Point defects in crystals that contain tin: change in volume per atom and distance to the site's neighbours

We consider here 10 point defects in crystals that contain tin, whose change in volume per atom and distance to the site's neighbours were computed with PBEsol in the unnamed plane-wave code and are listed in the table that follows.

| crystal | crystal structure | defect | change in volume (%) | mean distance to neighbours (Å) |
|---|---|---|---|---|
| Ge3Sn2 | Cm | 16.7% Sb | 6.2 | 2.86 |
| Ge3Sn | P3m1 | 11.1% Sb | 0.3 | 2.65 |
| Si5Ge7Sn2 | R3m | Al-doped, cell of 42 atoms | 0.1 | 2.47 |
| SiSn5 | P-3m1 | In-doped, cell of 36 atoms | -0.1 | 2.71 |
| Si5Sn2 | R3m | Sb-doped, cell of 42 atoms | -0.2 | 2.59 |
| Au5Sn | R32 | Sc-doped, cell of 24 atoms | -0.8 | 2.89 |
| Pt2Sn3 | P6_3/mmc | 4.17% Ga | -1.0 | 2.98 |
| MoSiSn | P3_212 | 16.7% Al | -2.1 | 2.74 |
| Cu2ZnSnS4 | I-4 | Ni-doped, cell of 40 atoms | -2.4 | 2.20 |
| Cu3Sn | P6_3/mmc | 16.7% Co | -2.7 | 2.66 |

No crystal in the table exceeds Pt2Sn3 with 4.17% Ga in distance to the site's neighbours (2.98 Å), and none falls below Ni-doped Cu2ZnSnS4 (2.20 Å). Within this table, the change in volume per atom and the distance to the site's neighbours show no clear relation to one another.